## Crystals of space group R3m: minimum optical phonon frequency, minimum direct gap and maximum zone-centre phonon frequency without LO shift

This table contains minimum optical phonon frequency, minimum direct gap and maximum zone-centre phonon frequency without LO shift of 6 crystals of space group R3m. The values come from optB88-vdW calculations run in CP2K 2026.2.

\begin{tabular}{lrrr}
\hline
crystal & min. optical phonon at Γ (cm⁻¹) & minimum direct gap (eV) & max. phonon at Γ, no LO shift (cm⁻¹) \\
\hline
GeSb2Te2S2 & 40.2 & 0.61 & 227.11 \\
GeBiSbTe4 & 31.9 & 0.32 & 168.08 \\
MoTe2 & 112.6 & 0.95 & 269.94 \\
MoS2 & 274.4 & 1.64 & 447.41 \\
LiAgCl2 & 32.6 & 2.25 & 357.91 \\
ZnCdSe2 & 49.7 & 0.47 & 200.69 \\
\hline
\end{tabular}

LiAgCl2 has the largest minimum direct gap, at 2.25 eV. GeBiSbTe4 has the smallest, at 0.32 eV. A higher maximum zone-centre phonon frequency without LO shift mostly goes with a larger minimum direct gap in this table. MoS2 and LiAgCl2 do not follow this tendency. MoS2 has the higher maximum zone-centre phonon frequency without LO shift (447.41 cm⁻¹ against 357.91 cm⁻¹), but its minimum direct gap is smaller (1.64 eV against 2.25 eV). Mean minimum direct gap: 0.63 eV for the 3 crystals that contain tellurium, 1.45 eV for the remaining ones.